## Table of outward shift of the neighbours, maximum shift of a host atom and defect formation energy for point defects in crystals that contain scandium

The outward shift of the neighbours, maximum shift of a host atom and defect formation energy of 9 point defects in crystals that contain scandium follow. They were calculated with VASP, using r2SCAN.

```
crystal    crystal structure                                               defect  mean outward shift of neighbours (Å)  max. shift of a host atom (Å)  defect formation energy (eV)
ScAl2GaO6                 R3           Al vacancy (site 1 of 2), cell of 39 atoms                                  0.18                          0.263                        12.886
YSc4Al2N7                 Cm           Sc vacancy (site 4 of 4), cell of 41 atoms                                  0.16                          0.744                         9.587
ScAl3O6                   Cm  O vacancy (next to 2 Al and 1 Sc), cell of 29 atoms                                 −0.02                          0.130                         6.814
Sc5Al3N8               P-6m2            N vacancy (site 2 of 5), cell of 47 atoms                                  0.03                          0.147                         4.481
ScBiSO2                P-6m2            O vacancy (4-fold site), cell of 29 atoms                                 −0.05                          0.117                         3.695
ScAuSi                 P-6m2    Au-on-Sc antisite (site 2 of 2), cell of 24 atoms                                 −0.02                          0.102                         3.223
YSc4GaN6                P2/m            N vacancy (site 1 of 4), cell of 23 atoms                                  0.07                          0.177                         3.070
Sc3C2F                 P-3m1                          C vacancy, cell of 23 atoms                                  0.08                          0.128                         2.258
ScZnInO4                 R3m                  Sc-on-Zn antisite, cell of 28 atoms                                  0.00                          0.216                        −3.761
```

- The largest maximum shift of a host atom belongs to the Sc vacancy in YSc4Al2N7, at 0.744 Å. The smallest maximum shift of a host atom belongs to the Au-on-Sc antisite in ScAuSi, at 0.102 Å.
- As a rule, the outward shift of the neighbours is larger where the maximum shift of a host atom is larger. The rule is not strict.
- An exception: the Sc-on-Zn antisite in ScZnInO4 has a larger maximum shift of a host atom than the C vacancy in Sc3C2F (0.216 Å against 0.128 Å). Its outward shift of the neighbours is smaller all the same (0.00 Å against 0.08 Å).
- The maximum shift of a host atom is almost equal for the O vacancy in ScAl3O6 (0.130 Å) and the C vacancy in Sc3C2F (0.128 Å). The outward shift of the neighbours is not: −0.02 Å against 0.08 Å.
- The mean maximum shift of a host atom is 0.356 Å for the 3 crystals that contain nitrogen, and 0.159 Å for the rest.

Defect energies here are for neutral defects. Atoms are exchanged with the pure elements.